### Volumes per atom across crystals that contain tellurium

The table lists volumes per atom for 7 crystals that contain tellurium, calculated with PBEsol in VASP. Mean atomic masses follow from the chemical formulas and are not results of the calculations.

| crystal | structure | volume per atom (Å³) | mean atomic mass (u) |
|---|---|---|---|
| BiTe | R-3m | 31.9 | 168.3 |
| TiTaTe4 | P-3m1 | 25.4 | 123.2 |
| InTe | rock salt | 29.2 | 121.2 |
| CdTe | Pc | 34.5 | 120.0 |
| RuTe | zinc blende | 24.6 | 114.3 |
| TeO2 | P4_12_12 | 14.4 | 53.2 |
| BaTeH6 | Fm-3m | 23.2 | 33.9 |

Where the mean atomic mass is higher, the volume per atom is mostly larger as well. One exception is TiTaTe4 compared with CdTe: its mean atomic mass is higher (123.2 u against 120.0 u), but its volume per atom is smaller (25.4 Å³ against 34.5 Å³).